**Band gap and volume per atom in a set of crystals of space group R-3m that contain chlorine**

The table below lists the band gap and volume per atom of 10 crystals of space group R-3m that contain chlorine, all calculated with PBE+D3(BJ) in VASP.

```
crystal     band gap (eV)  volume per atom (Å³)
HfCl                0.000                21.407
AlAuCl4             0.000                21.147
ZrCl                0.000                22.174
ScCl                0.000                22.779
P5Cl2               0.000                17.989
InCuCl4             0.497                22.668
NiCl2               1.003                19.544
InAgCl4             1.108                23.439
LiICl2              1.613                31.313
K2SeBr3Cl3          1.876                29.108
```

Of the crystals in the table, LiICl2 has the largest volume per atom, at 31.313 Å³, and P5Cl2 has the smallest volume per atom, at 17.989 Å³. Crystals with a larger volume per atom mostly have a larger band gap as well. Not every pair fits. ScCl has a volume per atom of 22.779 Å³ and NiCl2 one of 19.544 Å³, so the volume per atom of ScCl is larger, but the band gap of ScCl is smaller: 0.000 eV, compared with 1.003 eV for NiCl2.